# Computed density, minimum direct gap and lattice parameter a for crystals of space group P3_221

We report here the density, minimum direct gap and lattice parameter a of 9 crystals of space group P3_221, as calculated at the PBEsol level in GPAW 26.7.0. The mean atomic mass given in the table is derived from the composition alone and is not a result of the calculations.

| crystal | density (g/cm³) | minimum direct gap (eV) | mean atomic mass (u) | a (Å) |
|---|---|---|---|---|
| HgTe | 9.131 | 0.515 | 164 | 4.5092 |
| HgS | 8.413 | 1.065 | 116 | 4.1103 |
| SiSe2 | 4.160 | 1.591 | 62 | 5.9775 |
| AlBiO4 | 5.377 | 1.286 | 50 | 5.1449 |
| AlSbO4 | 3.815 | 2.855 | 35 | 5.2095 |
| SiS2 | 2.423 | 2.394 | 31 | 5.6865 |
| AlAsO4 | 3.299 | 4.011 | 28 | 5.0491 |
| AlPO4 | 2.563 | 5.674 | 20 | 4.9788 |
| AlNO4 | 2.955 | 5.685 | 17 | 4.4122 |

At 5.685 eV, the minimum direct gap of AlNO4 is the largest in the set. The smallest value, 0.515 eV, belongs to HgTe. Broadly speaking, the minimum direct gap and the mean atomic mass move in opposite directions: where the former is larger, the latter is usually lower. This tendency is not without exceptions. SiSe2 has a larger minimum direct gap than AlBiO4 (1.591 eV against 1.286 eV), yet its mean atomic mass is higher (62 u against 50 u). Separating the table into the 5 crystals that contain oxygen and the others gives mean minimum direct gaps of 3.902 eV and 1.391 eV respectively. The series AlNO4 5.685 eV, AlPO4 5.674 eV, AlAsO4 4.011 eV, AlSbO4 2.855 eV, AlBiO4 1.286 eV differs only in one element, taken successively down a group, and the minimum direct gap falls monotonically along it.